# Results for films with (001) faces: work function and density of states near the Fermi level

For 12 films with (001) faces, the work function and density of states near the Fermi level were calculated with RPBE in VASP. The results are given in the following table. All crystal structures had been relaxed with PBEsol before the present calculations were made.

| crystal | crystal structure | film | work function (eV) | DOS within 0.2 eV of the Fermi level (states/eV per atom) |
|---|---|---|---|---|
| Co(001) | fcc | 19.0 Å | 4.4 | 1.124 |
| Co2Cu2Ag(001) | C2/m | 4.3 Å | 4.0 | 0.853 |
| Ti2Si3Ge(001) | P2/c | 8.6 Å | 3.7 | 0.675 |
| MnSe(001) | rock salt | 13.1 Å | 3.8 | 0.607 |
| RuO2(001) | rutile | 6.2 Å | 4.3 | 0.583 |
| CaSi(001) | Cmcm | 7.7 Å | 3.4 | 0.487 |
| AuSn4(001) | Ccce | 13.0 Å | 4.1 | 0.467 |
| In4Au(001) | Ccce | 12.8 Å | 3.8 | 0.454 |
| CuAsS(001) | Pnma | 10.7 Å | 4.7 | 0.426 |
| AlGa3Au4(001) | – | 13 Å, Al at the surface | 4.2 | 0.344 |
| GaAu(001) | – | 13 Å, Ga at the surface | 4.1 | 0.343 |
| ZnGa3Au4(001) | – | 13 Å, Zn at the surface | 4.0 | 0.288 |

- The highest density of states near the Fermi level in the table belongs to Co(001) (1.124 states/eV per atom). The lowest belongs to ZnGa3Au4(001) (0.288 states/eV per atom).
- The values of density of states near the Fermi level do not follow those of work function in any recognizable pattern here.
- A mean density of states near the Fermi level of 0.325 states/eV per atom is obtained for the 3 crystals that contain gallium, against 0.631 states/eV per atom for all others.